### Volume per atom and maximum atomic spin moment of crystals that contain platinum from calculation

Listed below are 17 crystals that contain platinum, each with its volume per atom and maximum atomic spin moment as calculated with PBE in Quantum ESPRESSO.

```
crystal                volume per atom (Å³)  max. spin moment of an atom (μB)
Al6Co3AgPt2 (P-3m1)                  13.474                             1.000
Fe3Co2Pt (Cmmm)                      12.443                             2.891
Ni3Pt (C2/c)                         12.233                             0.760
MnFeCo5Pt (Pmmm)                     11.951                             3.029
FePtAs (P-62m)                       15.021                             2.745
MnNi9Pt2 (P4/mmm)                    11.940                             3.312
Mn3Co3Pt2 (P4mm)                     13.346                             3.476
Fe3Pt2 (I4/mmm)                      13.489                             2.886
MnPtSb (half-Heusler)                20.156                             3.885
Ni2PdPt (R3m)                        13.461                             0.854
FeNi2Pt (R-3m)                       12.607                             2.775
Fe3CoNi5Pt3 (Pmm2)                   12.510                             3.055
CrFeNiPt (P4mm)                      12.616                             2.847
PtIrO4 (Cmmm)                        11.117                             0.093
MnFeNi5Pt (Pmmm)                     11.951                             3.382
Ni2Pt (Immm)                         12.613                             0.760
CrFePt2P2 (P-62m)                    14.034                             2.386
```

Of the crystals listed, MnPtSb has the largest maximum atomic spin moment, 3.885 μB, and PtIrO4 the smallest, 0.093 μB. In this table the maximum atomic spin moment and the volume per atom show no clear relation. Among the 5 crystals that contain manganese, the mean maximum atomic spin moment is 3.417 μB, compared with 1.921 μB for the remaining ones.